## Computed defect formation energy and density of states near the Fermi level for titanium vacancies

Here we look at 8 titanium vacancies. For each one, the defect formation energy and density of states near the Fermi level were computed with PBEsol, using the unnamed plane-wave code, and the results are collected in the table.

| crystal | crystal structure | defect | defect formation energy (eV) | DOS within 0.4 eV of the Fermi level (states/eV per atom) |
|---|---|---|---|---|
| Hf4TiC5 | R-3m | Ti vacancy, cell of 39 atoms | 9.4 | 0.25 |
| Ti5Al2C3 | R-3m | Ti vacancy (site 1 of 3), cell of 39 atoms | 8.0 | 0.40 |
| TiVC2 | P4/mmm | Ti vacancy, cell of 31 atoms | 7.1 | 0.38 |
| Ti5Ru4W | P4/mmm | Ti vacancy (site 1 of 3), cell of 39 atoms | 4.4 | 0.60 |
| Ti2Si3Ge | C222 | Ti vacancy (site 3 of 3), cell of 23 atoms | 4.0 | 0.45 |
| Ti4Ni3IrSi4 | Pm | Ti vacancy (next to 2 Ir, 4 Ni and 5 Si), cell of 23 atoms | 3.9 | 0.70 |
| TiAlPt2 | P4/mmm | Ti vacancy, −1% biaxial strain in the (001) plane, cell of 47 atoms | 2.1 | 0.63 |
| Ti2SiGe | Pm | Ti vacancy (site 6 of 8), cell of 31 atoms | 1.8 | 0.62 |

For defect formation energy, the table runs from 1.8 eV for the Ti vacancy in Ti2SiGe up to 9.4 eV for the Ti vacancy in Hf4TiC5. In this table, defect formation energy and density of states near the Fermi level tend to pull against each other, with a higher defect formation energy in most cases pairing with a lower density of states near the Fermi level.

Not every pair follows this rule. The Ti vacancy in Ti4Ni3IrSi4 has a higher defect formation energy than the Ti vacancy in Ti2SiGe (3.9 eV against 1.8 eV), yet its density of states near the Fermi level is higher: 0.70 states/eV per atom against 0.62 states/eV per atom. The 3 crystals that contain carbon have a mean defect formation energy of 8.2 eV. For the others the mean is 3.2 eV. We treat the defects as neutral, and their energies are given for atoms exchanged with the pure elements.